We calculated the band gap and surface energy of 10 films with (11-20) faces with LDA, using CP2K. The results are listed below.

| crystal | crystal structure | film | band gap (eV) | surface energy (J/m²) |
|---|---|---|---|---|
| TiMo3C2N2(11-20) | P-3m1 | 4.3 Å | 0.000 | 3.6 |
| Si3Ge2C(11-20) | P3m1 | 5.4 Å | 0.000 | 1.0 |
| AlNi(11-20) | R-3m | 4.1 Å | 0.000 | 2.2 |
| TiNiSi4(11-20) | R-3m | 3.6 Å | 0.000 | 1.8 |
| GaInSbN(11-20) | R3m | 5.8 Å | 0.000 | 0.6 |
| LaNi2Si(11-20) | R-3m | 8.0 Å | 0.000 | 1.8 |
| Ni2AsP(11-20) | P-6m2 | 5.2 Å | 0.000 | 1.5 |
| LaHg2(11-20) | P6/mmm | 12.5 Å | 0.000 | 1.1 |
| Cd2TeSe(11-20) | R3m | 6.7 Å | 1.432 | 0.4 |
| CsICl2(11-20) | R-3m | 9.0 Å | 1.789 | 0.2 |

The band gap and the surface energy tend to move in opposite directions: a larger band gap usually comes with a lower surface energy.